# Single layers and their electron affinity, mean nearest-neighbour distance, band gap and ionisation energy

Listed here are 11 single layers with their electron affinity, mean nearest-neighbour distance, band gap and ionisation energy, each obtained from a PBE calculation in SIESTA 5.4.2.

```
crystal     electron affinity (eV)  mean nearest-neighbour distance (Å)  band gap (eV)  ionisation energy (eV)
As2Te3                       4.132                                 2.77           0.63                     4.8
Cu2Te4BrCl                   4.280                                 2.50           0.82                     5.1
CuTe2Br                      4.282                                 2.56           0.84                     5.1
NiI2                         4.663                                 2.76           0.47                     5.1
AlB2N3                       1.677                                 1.53           3.89                     5.6
BaBi2Te4                     4.589                                 3.23           1.12                     5.7
SnPbI4                       3.903                                 3.25           2.23                     6.1
CaI2                         2.617                                 3.16           3.96                     6.6
SnPbBr4                      4.320                                 3.06           2.32                     6.6
SnCl2                        4.247                                 2.90           2.44                     6.7
CaMgCl4                      2.649                                 2.59           5.57                     8.2
```

In general, the band gap is smaller where the electron affinity is larger, with some exceptions. Against this trend, SnPbBr4 has a larger electron affinity than As2Te3 (4.320 eV and 4.132 eV), but its band gap of 2.32 eV is larger than the 0.63 eV of As2Te3.

Taking the 4 crystals that contain tellurium separately, their mean electron affinity is 4.321 eV, and that of the others 3.439 eV. Ranked by electron affinity, NiI2 stands at the top with 4.663 eV and AlB2N3 at the bottom with 1.677 eV.